# Maximum atomic spin moments for a set of crystals of space group P2/m

Below are the maximum atomic spin moments of 15 crystals of space group P2/m. They come from LDA calculations in FLEUR. The crystal structures were relaxed with PBEsol beforehand. The mean atomic mass comes from the chemical formula, not from the calculations.

```
crystal     mean atomic mass (u)  max. spin moment of an atom (μB)
CoAgAu2Sn4                 129.4                               0.0
VPtTe4                     126.1                               1.4
Co4PdPt2Ir                 115.6                               1.9
FeCoSn2                     88.0                               1.4
MnCoSn2                     87.8                               2.5
CrCoSn2                     87.1                               2.3
FeNiPd2                     81.8                               3.0
MnFeCo3Pd3                  75.9                               3.1
HfCrAgS4                    66.7                               2.6
CoCu                        61.2                               1.5
Co5NiCu2                    60.1                               1.6
Fe3Co3Ni2                   57.7                               2.3
MnFe2Ni3                    57.1                               2.3
MnFe2Co                     56.4                               2.0
HfV7N8                      40.4                               0.0
```

We find no clear link between maximum atomic spin moment and mean atomic mass in these crystals.